# Crystals that contain titanium compared by Debye temperature and minimum optical phonon frequency

The table lists the Debye temperature and minimum optical phonon frequency of 9 crystals that contain titanium, all calculated with PET-OMat-S in UPET.

| crystal | structure | elastic Debye temperature (K) | min. optical phonon at Γ (cm⁻¹) |
|---|---|---|---|
| TiGa2InSb4 | Pmm2 | 150.2 | 26 |
| Ti2HgSn | Pmmm | 248.9 | 66 |
| Ti2W5 | Fmmm | 303.0 | 46 |
| TiAl2Pt | P4/mmm | 342.6 | 118 |
| Ti2CrPt | Heusler | 378.0 | 191 |
| Ti2TaRu3 | P4/mmm | 391.4 | 92 |
| TiNbCoRu | P4mm | 398.5 | 140 |
| TiVSi4 | P2_1/m | 617.9 | 169 |
| ZrTi2CN2 | I4mm | 780.1 | 188 |

The Debye temperature ranges from 150.2 K for TiGa2InSb4 to 780.1 K for ZrTi2CN2. Crystals with a higher minimum optical phonon frequency mostly have a higher Debye temperature as well. Ti2CrPt and TiNbCoRu break the tendency. The minimum optical phonon frequency is higher for Ti2CrPt (191 cm⁻¹, against 140 cm⁻¹), while the Debye temperature is lower for Ti2CrPt (378.0 K, against 398.5 K). A similar minimum optical phonon frequency does not guarantee a similar Debye temperature: Ti2CrPt and ZrTi2CN2 give 191 cm⁻¹ and 188 cm⁻¹, but 378.0 K and 780.1 K.